**Calculated values of formation energy and maximum atomic spin moment for crystals that contain sulfur**

The formation energy and maximum atomic spin moment shown in the table for 9 crystals that contain sulfur are not measured but computed, using PBE+D3(BJ) as implemented in VASP.

| crystal | formation energy (eV/atom) | max. spin moment of an atom (μB) |
|---|---|---|
| VPtSe2S2 (C2/m) | −0.52 | 1.242 |
| NbFeS4 (P3m1) | −0.78 | 1.633 |
| ReMo2S6 (P3m1) | −0.79 | 0.403 |
| VMoTeS3 (Pm) | −0.79 | 0.279 |
| TiReS4 (P-3m1) | −0.83 | 0.373 |
| TaV2MoS8 (P-6m2) | −1.02 | 0.814 |
| TiVSeS3 (P3m1) | −1.03 | 0.750 |
| HfVS4 (P-6m2) | −1.16 | 0.826 |
| Zr2VSe3S3 (P3m1) | −1.25 | 1.187 |

VPtSe2S2 stands out with a formation energy of −0.52 eV/atom, the highest in the table, while the formation energy of Zr2VSe3S3, at −1.25 eV/atom, is the lowest. For this set of crystals, the formation energy and the maximum atomic spin moment vary largely independently of one another. A close similarity in formation energy does not guarantee one in maximum atomic spin moment. NbFeS4 (−0.78 eV/atom) and ReMo2S6 (−0.79 eV/atom) are a case in point, with a maximum atomic spin moment of 1.633 μB and 0.403 μB.